**Table of defect formation energy and maximum shift of a host atom for point defects in crystals that contain niobium**

This entry covers 9 point defects in crystals that contain niobium. Their defect formation energy and maximum shift of a host atom come from SevenNet-0 calculations run in SevenNet.

```
crystal        crystal structure                                             defect  defect formation energy (eV)  max. shift of a host atom (Å)
Nb2AsP                        Cm         Nb vacancy (site 4 of 4), cell of 23 atoms                          1.94                           0.11
Ti2TaNbRu4                P4/mmm  Ru-on-Ti antisite (site 2 of 2), cell of 32 atoms                          2.22                           0.11
HfTa2Nb2C5                    Cm          C vacancy (site 5 of 5), cell of 29 atoms                          0.94                           0.12
NbP                       I4_1md                 P-on-Nb antisite, cell of 36 atoms                          4.45                           0.07
Nb15In                     Pm-3m         Nb vacancy (site 2 of 4), cell of 31 atoms                          2.55                           0.08
Nb2CN                       Imm2                   C interstitial, cell of 33 atoms                          1.73                           0.18
Ta2Nb4C3                    C2/m         Nb vacancy (site 2 of 2), cell of 26 atoms                          3.73                           0.07
Hf2TiNbO8                   Pmmm  Ti-on-Hf antisite (site 1 of 2), cell of 36 atoms                          1.19                           0.18
TaNbAl2Pb4O12             I4/mmm                  Al interstitial, cell of 41 atoms                          1.29                           0.56
```

A higher defect formation energy tends to come with a smaller maximum shift of a host atom in this table. The Al interstitial in TaNbAl2Pb4O12 and the C vacancy in HfTa2Nb2C5 go against this: the Al interstitial in TaNbAl2Pb4O12 has a defect formation energy of 1.29 eV and the C vacancy in HfTa2Nb2C5 one of 0.94 eV, but the maximum shift of a host atom is 0.56 Å for the Al interstitial in TaNbAl2Pb4O12 and 0.12 Å for the C vacancy in HfTa2Nb2C5, so that of the Al interstitial in TaNbAl2Pb4O12 is larger.